Below are Fermi velocity and shear modulus for 13 crystals of two elements. All numbers come from PBE+D3 calculations run in CP2K.

```
crystal	structure	mean Fermi velocity (×10⁵ m/s)	shear modulus (GPa)
LuS	rock salt	9.49	47
Li3Pb	Fm-3m	8.99	19
Li3In	Fm-3m	8.69	15
Li3Ga	Fm-3m	8.38	17
SrTl	CsCl type	7.90	14
Li3Zn	Fm-3m	7.72	9
BaHg	CsCl type	6.64	15
LuS	zinc blende	6.07	16
SrCd	CsCl type	5.81	15
BaSb2	P6/mmm	4.95	10
BaLi2	P6/mmm	4.67	6
CdSe	rock salt	4.19	34
LaHg	CsCl type	3.51	20
```

Here the Fermi velocity gives no useful hint about the shear modulus. Splitting the table, the 3 crystals that contain barium give a mean shear modulus of 10 GPa, and the remaining ones 21 GPa.